Crystals that contain potassium and their calculated band gaps

The band gaps given here for 15 crystals that contain potassium were obtained by calculation, with PBE as the method and ABINIT as the code. The structures used here were relaxed beforehand with PBEsol, a separate method from the one used for the properties. While the other values are calculated, the mean atomic mass is simply obtained from the chemical formula.

\begin{tabular}{lrrr}
\hline
crystal & structure & band gap (eV) & mean atomic mass (u) \\
\hline
RbKPtI6 & F-43m & 0.25 & 120 \\
KLuHf2Se6 & Amm2 & 0.22 & 104 \\
CsKPb2Cl6 & P4/mmm & 1.97 & 80 \\
KBiS2 & R-3m & 1.50 & 78 \\
K2SeBr6 & Fm-3m & 1.54 & 71 \\
KInBrCl & P4mm & 2.53 & 67 \\
CsKSn2Cl6 & P4/mmm & 0.64 & 62 \\
KNaTa2S6 & P4/mmm & 0.00 & 62 \\
CsKInAgCl6 & F-43m & 0.90 & 61 \\
K2TaCl6 & Fm-3m & 0.00 & 52 \\
K2SnCl6 & P4/mnc & 2.69 & 46 \\
KCdF3 & cubic perovskite & 3.07 & 42 \\
K3P & Fm-3m & 0.99 & 37 \\
KNaZrN2 & P-4m2 & 1.50 & 36 \\
KVO2 & P4/mmm & 0.00 & 31 \\
\hline
\end{tabular}

The values for mean atomic mass and band gap appear unrelated in this table.

As is common for PBE, the calculated band gaps are typically smaller than measured band gaps.